### Refractive index, maximum zone-centre phonon frequency without LO shift and lattice parameter c of crystals of space group I4_1/a, calculated values

I calculated the refractive index, maximum zone-centre phonon frequency without LO shift and lattice parameter c of 7 crystals of space group I4_1/a with PBE in VASP. The results are in the table.

| crystal | long-wavelength refractive index | max. phonon at Γ, no LO shift (cm⁻¹) | c (Å) |
|---|---|---|---|
| NaIO4 | 1.765 | 797.69 | 12.2085 |
| KIO4 | 1.632 | 809.23 | 12.9714 |
| RbIO4 | 1.603 | 809.91 | 13.4526 |
| CaWO4 | 1.939 | 889.44 | 11.5241 |
| Li4HN | 2.288 | 891.36 | 9.8782 |
| Li4PH | 2.537 | 908.07 | 12.1152 |
| NaAlH4 | 1.795 | 1754.10 | 11.0981 |

Of the crystals in the table, NaAlH4 has the highest maximum zone-centre phonon frequency without LO shift, 1754.10 cm⁻¹, and NaIO4 the lowest maximum zone-centre phonon frequency without LO shift, 797.69 cm⁻¹. In most cases, the crystal with the higher maximum zone-centre phonon frequency without LO shift has the smaller lattice parameter c. RbIO4 and NaIO4 go against this. The maximum zone-centre phonon frequency without LO shift of RbIO4 is higher (809.91 cm⁻¹ against 797.69 cm⁻¹), but its lattice parameter c is larger (13.4526 Å against 12.2085 Å). Split the table by whether the crystals contain oxygen: the 4 that do average 826.57 cm⁻¹ in maximum zone-centre phonon frequency without LO shift, the others 1184.51 cm⁻¹. With one element replaced by the next down its group, the maximum zone-centre phonon frequency without LO shift rises throughout: NaIO4 797.69 cm⁻¹, KIO4 809.23 cm⁻¹, RbIO4 809.91 cm⁻¹.